Poisson's ratio and transverse speed of sound across crystals of three elements

The table below lists Poisson's ratio and transverse speed of sound for 10 crystals of three elements. All values are calculated, using PBE in CP2K.

```json
[
  {"crystal": "Al4CuPt (P4/mmm)", "Poisson's ratio": 0.327, "transverse speed of sound (km/s)": 2.663},
  {"crystal": "In2TeSe (P4/mmm)", "Poisson's ratio": 0.304, "transverse speed of sound (km/s)": 1.794},
  {"crystal": "Si2Ge3Sn (Imm2)", "Poisson's ratio": 0.202, "transverse speed of sound (km/s)": 3.207},
  {"crystal": "CdHg2Te3 (P3m1)", "Poisson's ratio": 0.340, "transverse speed of sound (km/s)": 1.359},
  {"crystal": "YPtSb (half-Heusler)", "Poisson's ratio": 0.288, "transverse speed of sound (km/s)": 2.297},
  {"crystal": "LaRu4As12 (Im-3)", "Poisson's ratio": 0.253, "transverse speed of sound (km/s)": 3.126},
  {"crystal": "Hf2GeSn (R3m)", "Poisson's ratio": 0.302, "transverse speed of sound (km/s)": 2.013},
  {"crystal": "Si4Ge3C (P-43m)", "Poisson's ratio": 0.207, "transverse speed of sound (km/s)": 4.169},
  {"crystal": "Hg2SeS (P3m1)", "Poisson's ratio": 0.360, "transverse speed of sound (km/s)": 1.388},
  {"crystal": "LiZnAs (half-Heusler)", "Poisson's ratio": 0.205, "transverse speed of sound (km/s)": 2.943}
]
```

The highest transverse speed of sound in the table belongs to Si4Ge3C (4.169 km/s). The lowest belongs to CdHg2Te3 (1.359 km/s). Crystals with a higher Poisson's ratio mostly have a lower transverse speed of sound. It's a tendency, not a rule. The trend breaks for Al4CuPt and Hf2GeSn. Their Poisson's ratios are 0.327 and 0.302, their transverse speeds of sound 2.663 km/s and 2.013 km/s. So Al4CuPt has the higher Poisson's ratio but a higher transverse speed of sound. A similar Poisson's ratio doesn't mean a similar transverse speed of sound. Si4Ge3C has 0.207 and LiZnAs has 0.205, yet their transverse speeds of sound are 4.169 km/s and 2.943 km/s.